Point defects in crystals that contain phosphorus: maximum atomic spin moment and gap between filled and empty levels

The table lists the maximum atomic spin moment and gap between filled and empty levels of 7 point defects in crystals that contain phosphorus, all calculated with PBE+D3(BJ) in Quantum ESPRESSO.

| crystal | crystal structure | defect | max. spin moment of an atom (μB) | gap between filled and empty levels (eV) |
|---|---|---|---|---|
| Al2GaB3P3N3 | P-62m | P vacancy, cell of 35 atoms | 0.074 | 0.00 |
| AlBPN | P-6m2 | B-on-P antisite, cell of 48 atoms | 0.008 | 0.00 |
| PI3 | R-3 | I vacancy, cell of 31 atoms | 0.394 | 0.71 |
| AsPN2F4 | Cm | Si-doped, cell of 24 atoms | 0.239 | 0.83 |
| GaBPN | P-6m2 | C-doped, cell of 36 atoms | 0.388 | 0.18 |
| AlPS4 | P222 | Al vacancy (site 1 of 2), cell of 23 atoms | 0.181 | 0.31 |
| AlB3P2N2 | Cm | B vacancy (site 1 of 3), cell of 31 atoms | 0.132 | 0.26 |

The maximum atomic spin moment ranges from 0.008 μB for the B-on-P antisite in AlBPN to 0.394 μB for the I vacancy in PI3. The maximum atomic spin moment and the gap between filled and empty levels mostly go up together in this table. C-doped GaBPN and the Al vacancy in AlPS4 break the tendency. The maximum atomic spin moment is larger for C-doped GaBPN (0.388 μB, against 0.181 μB), while the gap between filled and empty levels is smaller for C-doped GaBPN (0.18 eV, against 0.31 eV). The maximum atomic spin moment hardly separates the I vacancy in PI3 (0.394 μB) from C-doped GaBPN (0.388 μB), but the gap between filled and empty levels does, with 0.71 eV against 0.18 eV.